Crystals of space group C2/m compared by bulk modulus, formation energy and Young's modulus

This table gives bulk modulus, formation energy and Young's modulus for 7 crystals of space group C2/m. None of these values are measured. They come from LDA calculations carried out in CP2K.

\begin{tabular}{lrrr}
\hline
crystal & bulk modulus (GPa) & formation energy (eV/atom) & Young's modulus (GPa) \\
\hline
GeSn2Te4 & 40.19 & -0.1144 & 42.5 \\
InBiSe3 & 41.20 & -0.4063 & 50.3 \\
Bi4Se5S & 45.53 & -0.3420 & 69.6 \\
Ni3Sn2Sb2 & 120.19 & -0.1353 & 132.1 \\
SiSnC & 115.05 & 0.5165 & 184.2 \\
Ti2SiGe & 139.35 & -0.5665 & 162.6 \\
Al3Cu & 103.89 & -0.0651 & 108.8 \\
\hline
\end{tabular}

In this table there is no clear relation between the Young's modulus and the formation energy. Averaged over the 3 crystals that contain tin, the formation energy is 0.0889 eV/atom. For the remaining crystals the mean is −0.3450 eV/atom. The formation energy ranges from −0.5665 eV/atom for Ti2SiGe to 0.5165 eV/atom for SiSnC.